The table lists the density of states near the Fermi level and work function of 13 films that contain strontium, which we calculate with PBE in the unnamed plane-wave code.

<table>
<tr><th>crystal</th><th>crystal structure</th><th>film</th><th>DOS within 0.2 eV of the Fermi level (states/eV per atom)</th><th>work function (eV)</th></tr>
<tr><td>SrAg2Hg(001)</td><td>Cmcm</td><td>7.5 Å</td><td>0.555</td><td>3.607</td></tr>
<tr><td>Ba6Sr4Pd5O15(100)</td><td>–</td><td>10 Å, Sr at the surface</td><td>0.349</td><td>2.824</td></tr>
<tr><td>Sr3Hg2(100)</td><td>P4/mbm</td><td>4.6 Å</td><td>0.760</td><td>2.721</td></tr>
<tr><td>SrEuO2(110)</td><td>P4/mmm</td><td>10.3 Å</td><td>0.622</td><td>2.094</td></tr>
<tr><td>SrCu2O3(100)</td><td>Pmmn</td><td>9.9 Å</td><td>0.630</td><td>4.364</td></tr>
<tr><td>SrAl2GaSi(11-20)</td><td>P-3m1</td><td>4.2 Å</td><td>0.796</td><td>3.735</td></tr>
<tr><td>Sr4In2PN(010)</td><td>Amm2</td><td>5.9 Å</td><td>0.684</td><td>3.009</td></tr>
<tr><td>Sr2Cu6P5(101)</td><td>I4/mmm</td><td>4.1 Å</td><td>0.270</td><td>3.582</td></tr>
<tr><td>Sr2SnBiP2(110)</td><td>P4mm</td><td>9.4 Å</td><td>0.417</td><td>3.639</td></tr>
<tr><td>Sr2HfRuO6(100)</td><td>I4/m</td><td>11.4 Å</td><td>0.211</td><td>4.219</td></tr>
<tr><td>Sr2La3C10(110)</td><td>–</td><td>14 Å, Sr at the surface</td><td>0.234</td><td>2.452</td></tr>
<tr><td>SrNb2PbO6(100)</td><td>I-42m</td><td>11.5 Å</td><td>0.360</td><td>3.089</td></tr>
<tr><td>SrCu4As2(10-10)</td><td>R-3m</td><td>3.6 Å</td><td>0.341</td><td>3.837</td></tr>
</table>

SrCu2O3(100) has the largest work function in the table (4.364 eV), and SrEuO2(110) has the smallest work function (2.094 eV). The work function and the density of states near the Fermi level show no clear relation in this table. Crystals that contain copper, 3 in number, reach a mean work function of 3.928 eV, while the others reach 3.139 eV. SrAg2Hg(001) and Sr2Cu6P5(101) have nearly the same work function (3.607 eV and 3.582 eV), but their density of states near the Fermi level differs clearly (0.555 states/eV per atom against 0.270 states/eV per atom).